# Crystals that contain lead and their band gap, elastic constant C12 and mean nearest-neighbour distance

For 11 crystals that contain lead, the table gives band gap, elastic constant C12 and mean nearest-neighbour distance. The values come from PBE calculations run in VASP 6.6.1.

```
crystal,band gap (eV),C12 (GPa),mean nearest-neighbour distance (Å)
SnPbSe2 (R-3m),0.000,23.1,3.0541
Pb2TeSe (P4/mmm),0.240,43.1,3.2040
Li2CdPb (Heusler),0.000,28.3,2.9727
RbPb2PBr2 (P-6m2),0.281,20.8,3.1902
Co3PbC (Pm-3m),0.000,121.0,2.1119
SrTi2PbO6 (I4mm),2.068,72.2,2.0279
NbPbAsO6 (P312),1.256,119.9,1.9701
ZnPbS2 (R-3m),0.206,61.1,2.7030
CsPbBr3 (cubic perovskite),1.757,6.5,3.2410
PbO2 (rutile),0.000,93.6,2.2070
Si7Pb (I-42m),0.000,49.2,2.4032
```

As a rule, the entries with a higher elastic constant C12 are those with a smaller mean nearest-neighbour distance. The trend does not hold for Pb2TeSe and SnPbSe2. Although the elastic constant C12 of Pb2TeSe is higher (43.1 GPa versus 23.1 GPa), its mean nearest-neighbour distance is larger (3.2040 Å versus 3.0541 Å). For the 3 entries that contain oxygen, the mean elastic constant C12 comes to 95.2 GPa, while the rest come to 44.1 GPa. Of all entries, Co3PbC has the highest elastic constant C12 (121.0 GPa) and CsPbBr3 the lowest (6.5 GPa).